## Results for crystals of space group P2/m: density and lattice parameter a

The following table gives calculated values for 9 crystals of space group P2/m: the density and lattice parameter a, obtained with rev-vdW-DF2 in Quantum ESPRESSO. Of the listed quantities, the mean atomic mass is the one that does not depend on the calculations, since the formula determines it.

| crystal | mean atomic mass (u) | density (g/cm³) | a (Å) |
|---|---|---|---|
| ZrSnS4 | 56 | 4.09 | 5.8172 |
| PtMoS4 | 70 | 6.25 | 5.2473 |
| SnPbCl4 | 78 | 4.25 | 5.7138 |
| Zr2HfTaSe8 | 98 | 6.72 | 6.3778 |
| SnPbBr4 | 108 | 5.12 | 6.3182 |
| TaWSe4 | 113 | 8.89 | 5.8544 |
| GeSnSb4Te8 | 121 | 6.28 | 7.5294 |
| SnPbI4 | 139 | 5.51 | 7.0393 |
| Bi4Te4SO | 139 | 7.76 | 7.2339 |

With 7.5294 Å, the lattice parameter a of GeSnSb4Te8 is the largest in the table. The lattice parameter a of PtMoS4, 5.2473 Å, is the smallest. Crystals with a larger lattice parameter a tend to have a higher mean atomic mass as well, though not without exception. An exception can be seen in Zr2HfTaSe8 and TaWSe4. With a lattice parameter a of 6.3778 Å against 5.8544 Å, Zr2HfTaSe8 has the larger lattice parameter a, and still its mean atomic mass is lower: 98 u against 113 u for TaWSe4. Along the series SnPbCl4 5.7138 Å, SnPbBr4 6.3182 Å, SnPbI4 7.0393 Å, where one element moves down its group, the lattice parameter a rises at each step.